## Volume per atom and elastic constant C44 of crystals with the cubic perovskite structure

This table holds 7 crystals with the cubic perovskite structure. The volume per atom and elastic constant C44 shown for each were calculated with PBEsol in GPAW 26.7.0.

| crystal | volume per atom (Å³) | C44 (GPa) |
|---|---|---|
| CsBaI3 | 58.641 | 1 |
| CsSnCl3 | 33.182 | 6 |
| KPbF3 | 21.561 | 6 |
| KZnF3 | 13.302 | 34 |
| BaLiH3 | 12.398 | 44 |
| NaTaO3 | 12.339 | 79 |
| BaGeO3 | 12.054 | 150 |

Of all entries, CsBaI3 has the largest volume per atom, at 58.641 Å³, and BaGeO3 the smallest, at 12.054 Å³. In most cases, the crystals whose elastic constant C44 is higher are those whose volume per atom is smaller.